Table of substitution energy, maximum gap near the Fermi level and change in volume per atom for germanium-doped crystals that contain phosphorus

Listed below are 11 germanium-doped crystals that contain phosphorus with their substitution energy, maximum gap near the Fermi level and change in volume per atom, all calculated in VASP with PBEsol.

| crystal | crystal structure | defect | substitution energy (eV) | max. gap near the Fermi level (eV) | change in volume (%) |
|---|---|---|---|---|---|
| Ga3As2P | Cm | Ge-doped, cell of 24 atoms | 1.1 | 0.53 | 0.064 |
| Al6AsP5 | Cm | Ge-doped, cell of 36 atoms | 2.4 | 1.04 | 0.865 |
| AlGaAsP | R3m | Ge-doped, cell of 28 atoms | 1.7 | 1.19 | 0.344 |
| Ga2InP3 | I-4m2 | Ge-doped, cell of 30 atoms | 1.6 | 0.88 | 0.856 |
| Al4Sb3P | Pmm2 | Ge-doped, +2% biaxial strain in the (001) plane, cell of 32 atoms | 1.3 | 0.53 | 0.368 |
| GaBP2 | P3m1 | Ge-doped, cell of 36 atoms | 1.1 | 0.24 | -0.047 |
| AlInP2 | I-42d | Ge-doped, cell of 32 atoms | 1.1 | 0.87 | -0.833 |
| AlGa3P4 | P-42m | Ge-doped, +2.4% biaxial strain in the (001) plane, cell of 32 atoms | 1.7 | 0.96 | 0.444 |
| P3N5 | Imm2 | Ge-doped, cell of 32 atoms | 3.4 | 2.55 | 1.584 |
| GaP | R-3m | Ge-doped, +0.75% biaxial strain in the (0001) plane, cell of 28 atoms | 1.1 | 0.59 | 0.624 |
| GaIn2P3 | I-4m2 | Ge-doped, −1% biaxial strain in the (001) plane, cell of 30 atoms | 1.5 | 0.55 | 0.518 |

At 2.55 eV, the maximum gap near the Fermi level of Ge-doped P3N5 is the largest in the table. That of Ge-doped GaBP2, at 0.24 eV, is the smallest. A larger maximum gap near the Fermi level mostly goes with a higher substitution energy. Ge-doped AlInP2 runs against this: its maximum gap near the Fermi level is larger than that of Ge-doped Al4Sb3P (0.87 eV against 0.53 eV), yet its substitution energy is lower (1.1 eV against 1.3 eV). Crystals that contain gallium, 7 in number, average 0.71 eV in maximum gap near the Fermi level. The remaining ones average 1.25 eV. Defect energies are given for neutral defects, with atoms exchanged with the pure elements.